**Calculated mean nearest-neighbour distance and effective electron mass for crystals that contain aluminium**

For 11 crystals that contain aluminium, we calculated the mean nearest-neighbour distance and effective electron mass with PBE+D4, running CP2K 2026.2. Here is what came out. We did not calculate the mean atomic mass. It is simply worked out from the formula.

| crystal | structure | mean nearest-neighbour distance (Å) | mean atomic mass (u) | electron mass (mₑ) |
|---|---|---|---|---|
| Al2GaIn2Sb5 | Cm | 2.6951 | 96 | 0.029 |
| Al4Sb2AsP | Pm | 2.4657 | 57 | 0.338 |
| Al3SbAsP | Cm | 2.4308 | 51 | 0.325 |
| AlGa2InP4 | P-4m2 | 2.3887 | 51 | 0.192 |
| Sr2AlSbO6 | Fm-3m | 2.1023 | 42 | 0.255 |
| Al2SeS | R3m | 2.3838 | 41 | 0.474 |
| AlP | wurtzite | 2.3592 | 29 | 0.315 |
| AlGaO3 | R3m | 1.9082 | 29 | 0.319 |
| Al2PN | Pmc2_1 | 2.0221 | 25 | 0.249 |
| K4LiAlF8 | C2/m | 2.1117 | 24 | 0.612 |
| AlPO4 | P6_3mc | 1.5653 | 20 | 0.628 |

The mean nearest-neighbour distance ranges from 1.5653 Å for AlPO4 up to 2.6951 Å for Al2GaIn2Sb5. Where the mean atomic mass is higher, the mean nearest-neighbour distance is usually larger too. Compare AlGaO3 with K4LiAlF8. The mean atomic mass is higher for AlGaO3 (29 u against 24 u), but the mean nearest-neighbour distance of AlGaO3 is smaller (1.9082 Å against 2.1117 Å).